Values of minimum direct gaps for crystals that contain zinc

Calculations with rev-vdW-DF2 in VASP 6.6.1 gave minimum direct gaps for 9 crystals that contain zinc. The table collects the results. The structures used here come from an earlier relaxation with PBEsol. No calculation enters the mean atomic mass. It is fixed by the composition.

| crystal | structure | minimum direct gap (eV) | mean atomic mass (u) |
|---|---|---|---|
| ZnTe | P6_3mc | 1.264 | 96.49 |
| BaZnF4 | R-3m | 4.380 | 46.45 |
| ZnTe | wurtzite | 1.278 | 96.49 |
| NaVZnO4 | Cmcm | 3.227 | 29.04 |
| ZnSiO3 | R-3 | 4.168 | 28.29 |
| ZnS | R3m | 2.158 | 48.72 |
| ZnS | P6_3mc | 2.144 | 48.72 |
| ZnS | wurtzite | 2.203 | 48.72 |
| ZnPbTe2 | R3m | 1.438 | 131.94 |

The minimum direct gap is largest for BaZnF4 (4.380 eV). It is smallest for ZnTe (P6_3mc) (1.264 eV). Crystals with a higher mean atomic mass mostly have a smaller minimum direct gap. The rule has exceptions.

One exception is ZnPbTe2. Its mean atomic mass of 131.94 u exceeds the 96.49 u of ZnTe (P6_3mc). Its minimum direct gap, 1.438 eV, is nevertheless larger than the 1.264 eV of ZnTe (P6_3mc). Split the table by whether the crystals contain tellurium. The 3 that do have a mean minimum direct gap of 1.327 eV. The others have a mean of 3.047 eV.